### Results for films with (10-11) faces: work function, density of states near the Fermi level and surface energy

The table lists the work function, density of states near the Fermi level and surface energy of 16 films with (10-11) faces. All values were calculated with PBEsol in Quantum ESPRESSO.

```
crystal,crystal structure,film,work function (eV),DOS within 0.2 eV of the Fermi level (states/eV per atom),surface energy (J/m²)
Sn4As3(10-11),R-3m,10.6 Å,4.497,0.41,0.59
AlAg4(10-11),R-3m,5.0 Å,4.405,0.31,1.08
Al(10-11),hcp,10.9 Å,4.147,0.48,1.01
Ti2O3(10-11),R-3c,8.3 Å,3.542,0.45,1.79
Ca2N(10-11),R-3m,9.1 Å,2.404,0.38,0.70
Y(10-11),hcp,8.2 Å,3.207,2.21,1.09
MoB2(10-11),P6/mmm,8.2 Å,4.971,0.50,1.37
Ni(10-11),hcp,9.4 Å,5.073,1.97,2.43
FeNi(10-11),R-3m,8.5 Å,4.740,0.98,2.57
LaAu2(10-11),P6/mmm,8.1 Å,3.383,0.75,0.84
GeP3(10-11),R-3m,15.4 Å,4.473,0.21,0.57
VCo6Ge6(10-11),P6/mmm,3.7 Å,4.632,1.24,1.73
Pd2Pt3(10-11),R-3m,7.1 Å,5.436,1.80,2.16
CaSi2(10-11),R-3m,19.4 Å,3.899,0.35,1.03
PdRh(10-11),R-3m,7.0 Å,5.104,1.80,2.21
NiCu4(10-11),R-3m,4.3 Å,4.732,0.59,2.07
```

The work function and the surface energy tend to rise together. Where the work function is larger, the surface energy is mostly higher too. Compare Sn4As3(10-11) with Y(10-11). The work function is larger for Sn4As3(10-11) (4.497 eV) than for Y(10-11) (3.207 eV). Still, the surface energy of Sn4As3(10-11) is lower, at 0.59 J/m² against 1.09 J/m². The work function is largest for Pd2Pt3(10-11), with 5.436 eV. It is smallest for Ca2N(10-11), with 2.404 eV.